### Minimum optical phonon frequency and elastic constant C44 for a set of crystals that contain sulfur

For 19 crystals that contain sulfur we tabulate the minimum optical phonon frequency and elastic constant C44. These are computed results, obtained with PET-OMAD-S using UPET.

```
crystal      structure  min. optical phonon at Γ (cm⁻¹)  C44 (GPa)
KLiS            P4/nmm                           108.79      16.11
KYS2              R-3m                           102.48      27.23
Hf2Ge2SeS         P4mm                            87.17      69.04
Li6ZnS4         P6_3mc                            80.02      14.54
CdSO4              I-4                            74.36       7.18
KGaS2            I-42d                            62.42      15.54
Ge2SnSe2S         P3m1                            61.22      37.90
Zn3TeS2          I-4m2                            57.87      36.61
NaNbS2        P6_3/mmc                            51.74      42.76
Zn2TeS            P3m1                            47.61      19.78
ZrSn3S8           R-3m                            43.98      23.62
Cd2SnPb2S5         R3m                            38.97      36.14
Zn3Be3Se5S        P3m1                            38.47      32.22
TlNi2S2         I4/mmm                            35.68       9.96
GaAuSnS4           I-4                            34.46      24.17
Cd2Pb3Te2S3        R3m                            32.11      27.60
Zn6Cd2SeS7        P3m1                            25.29      22.18
Zn5CdTe3S3        P3m1                            23.57      18.81
Ga2TeS          P4/mmm                          -112.08      23.40
```

Of the crystals listed, KLiS has the highest minimum optical phonon frequency (108.79 cm⁻¹) and Ga2TeS the lowest (-112.08 cm⁻¹). The elastic constant C44 and the minimum optical phonon frequency show no obvious connection across these crystals. Averaged over the 3 crystals that contain gallium, the minimum optical phonon frequency is -5.07 cm⁻¹. For the remaining crystals it is 56.83 cm⁻¹. The phonon frequencies are listed below. Bear in mind that a negative value represents an imaginary frequency, so a structure with one is not stable in this form.